Calculations with r2SCAN+D3(BJ) in VASP 6.6.1 gave longitudinal speed of sound, mean nearest-neighbour distance, band gap and Young's modulus for 9 crystals that contain antimony. The results are listed below.

| crystal | longitudinal speed of sound (km/s) | mean nearest-neighbour distance (Å) | band gap (eV) | Young's modulus (GPa) |
|---|---|---|---|---|
| GaSb (wurtzite) | 4.266 | 2.6383 | 0.446 | 85.04 |
| AlSb (wurtzite) | 4.862 | 2.6622 | 1.411 | 80.66 |
| Al3InSb2As2 (Amm2) | 4.886 | 2.5505 | 0.696 | 86.70 |
| Al3GaSb2P2 (P-4m2) | 5.705 | 2.4798 | 1.042 | 103.24 |
| Al3GaSb2As2 (Amm2) | 5.162 | 2.5209 | 0.803 | 96.80 |
| Al3Sb2P (Imm2) | 5.559 | 2.4679 | 1.113 | 95.90 |
| GaInSb2 (P3m1) | 3.841 | 2.6962 | 0.000 | 65.84 |
| Al4Ga2Sb3As3 (Pm) | 5.099 | 2.5135 | 0.805 | 96.59 |
| InSb (wurtzite) | 3.610 | 2.8214 | 0.146 | 57.47 |

The longitudinal speed of sound is highest for Al3GaSb2P2 (5.705 km/s) and lowest for InSb (3.610 km/s). Sorted by mean nearest-neighbour distance, the crystals show a mostly falling longitudinal speed of sound. A crystal with a larger mean nearest-neighbour distance usually has a lower longitudinal speed of sound. AlSb and GaSb break the trend. The mean nearest-neighbour distance is larger for AlSb (2.6622 Å) than for GaSb (2.6383 Å). The longitudinal speed of sound is higher for AlSb (4.862 km/s) than for GaSb (4.266 km/s). In the series AlSb 4.862 km/s, GaSb 4.266 km/s, InSb 3.610 km/s, one element changes down its group. The longitudinal speed of sound falls at every step. For the 6 crystals that contain aluminium, the longitudinal speed of sound averages 5.212 km/s. For the remaining crystals it averages 3.906 km/s.